For 10 crystals of space group P2_1/c that contain sulfur, the table gives the effective electron mass, band gap and mean nearest-neighbour distance that VASP 6.6.1 yields at the r2SCAN level.

```
crystal    electron mass (mₑ)  band gap (eV)  mean nearest-neighbour distance (Å)
LaCuTeS                  0.39          0.686                                 2.53
Ca2ZrSnS6                0.52          1.014                                 2.60
LuScAl2S6                1.34          1.244                                 2.36
Ba2ZrHfS6                0.32          1.447                                 2.65
BaPbS2                   0.29          1.934                                 2.85
RbBS3                    1.56          2.716                                 2.21
GeS2O6                   0.64          3.973                                 1.59
SiS2O6                   1.98          5.942                                 1.57
NaHSO4                   0.55          6.540                                 1.45
Li2SO4                   0.64          7.010                                 1.60
```

Where the effective electron mass is larger, the mean nearest-neighbour distance is usually smaller. RbBS3 and NaHSO4 run against this tendency: RbBS3 has the larger effective electron mass of the two (1.56 mₑ against 0.55 mₑ), yet its mean nearest-neighbour distance, 2.21 Å, is larger than that of NaHSO4, 1.45 Å.